# Calculated band gaps of crystals of two elements

Calculations with HSE06+D3(BJ) in VASP provided the band gaps of 8 crystals of two elements, which are summarized in the table below. Before these calculations, all structures were relaxed with rev-vdW-DF2. Only the mean atomic mass is not a calculated quantity here. It is fixed by the formula.

```
crystal,structure,band gap (eV),mean atomic mass (u)
GaS,P6_3/mmc,2.33,50.89
AuCl3,P2_1/c,2.25,75.83
AsS,C2/c,2.11,53.49
HfSe2,CdI2 type,1.06,112.14
SnSe2,CdI2 type,1.02,92.22
SnTe2,CdI2 type,0.00,124.64
TaSe2,Cmcm,0.00,112.96
TaS2,R3m,0.00,81.69
```

The mean atomic mass and the band gap tend to move in opposite directions: a higher mean atomic mass usually comes with a smaller band gap. Against this trend, HfSe2 has a higher mean atomic mass than TaS2 (112.14 u versus 81.69 u), and still the band gap of HfSe2 is larger: 1.06 eV against 0.00 eV. A similar mean atomic mass does not imply a similar band gap here. For HfSe2 the mean atomic mass is 112.14 u and the band gap 1.06 eV, for TaSe2 the mean atomic mass is 112.96 u and the band gap 0.00 eV.